For 6 crystals of space group R3m we compute the density, mean nearest-neighbour distance, formation energy and density of states at the Fermi level with WC in SIESTA 5.4.2. The table gives the values.

\begin{tabular}{lrrrr}
\hline
crystal & density (g/cm³) & mean nearest-neighbour distance (Å) & formation energy (eV/atom) & DOS at the Fermi level (states/eV per atom) \\
\hline
SiGePbC & 6.58 & 2.129 & 0.6143 & 0.06 \\
SnGeSiC & 5.12 & 2.108 & 0.3857 & 0.03 \\
NbSiGeC & 5.08 & 2.062 & 0.3147 & 0.59 \\
TaSiGeC & 7.34 & 2.061 & 0.3124 & 0.44 \\
ZrSiGeC & 4.58 & 2.096 & -0.0038 & 0.30 \\
GaInSbAs & 5.42 & 2.627 & -0.0964 & 0.10 \\
\hline
\end{tabular}

The largest value of the density belongs to TaSiGeC (7.34 g/cm³) and the smallest to ZrSiGeC (4.58 g/cm³). Comparing the density with the formation energy, we see no consistent pattern.

We do not establish here that all of these crystals can be made. Some of them exist only on paper.